Films with (110) faces compared by work function and mean nearest-neighbour distance

Listed below are 9 films with (110) faces with their work function and mean nearest-neighbour distance, each worked out in VASP with LDA.

```
crystal        crystal structure                     film  work function (eV)  mean nearest-neighbour distance (Å)
Na3Pb2(110)                 C2/m                    5.1 Å                2.62                                 3.15
HgPd(110)                      –  11 Å, Hg at the surface                4.84                                 2.77
HfRu(110)                      –   9 Å, Hf at the surface                4.66                                 2.68
NbAs(110)                 I4_1md                    6.1 Å                4.11                                 2.53
Zr2Hf7C9(110)                  –  14 Å, Zr at the surface                3.70                                 2.25
HfC(110)                       –  14 Å, Hf at the surface                3.93                                 2.24
ZrN(110)               rock salt                    9.6 Å                3.06                                 2.19
Hf3C2N(110)                    –   10 Å, N at the surface                3.30                                 2.18
TaC(110)             zinc blende                   10.1 Å                4.31                                 2.03
```

In this table, the work function and the mean nearest-neighbour distance show no clear relation to each other. Looking down the work function column, the largest value belongs to HgPd(110) (4.84 eV) and the smallest to Na3Pb2(110) (2.62 eV).